## Computed band gap and mean nearest-neighbour distance for a set of crystals that contain calcium

The table lists the band gap and mean nearest-neighbour distance of 10 crystals that contain calcium, calculated with PBE in GPAW. The mean atomic mass in the table was obtained from the chemical formula and was not a result of the calculations.

| crystal | structure | mean atomic mass (u) | band gap (eV) | mean nearest-neighbour distance (Å) |
|---|---|---|---|---|
| BaSrCa4F12 | C2/m | 34.1 | 6.838 | 2.42 |
| Rb2CaMgF6 | Fm-3m | 34.9 | 6.767 | 2.26 |
| Ba3CaCl4F4 | I4mm | 55.8 | 5.383 | 2.71 |
| SrCaHf2O6 | P4/mmm | 58.1 | 3.688 | 2.24 |
| CaZnPt2F12 | P-1 | 45.2 | 2.259 | 1.98 |
| CaMg4Sc | P-6m2 | 30.4 | 0.000 | 3.13 |
| Ca4Li2PbBi | R-3m | 73.8 | 0.000 | 3.31 |
| CaZrIn3Sn3 | P4mm | 104.0 | 0.000 | 3.21 |
| CaCu2Si2 | I4/mmm | 44.7 | 0.000 | 2.54 |
| CaZrGa2Pb2 | Amm2 | 114.2 | 0.000 | 2.94 |

When the crystals were compared pairwise, the one with the larger mean nearest-neighbour distance usually had the smaller band gap. For BaSrCa4F12 and CaZnPt2F12, the relation was reversed: BaSrCa4F12 had the larger mean nearest-neighbour distance (2.42 Å, compared with 1.98 Å), yet its band gap (6.838 eV) was larger than that of CaZnPt2F12 (2.259 eV). For the 4 crystals that contain fluorine, the band gap averaged 5.312 eV. The other crystals averaged 0.615 eV.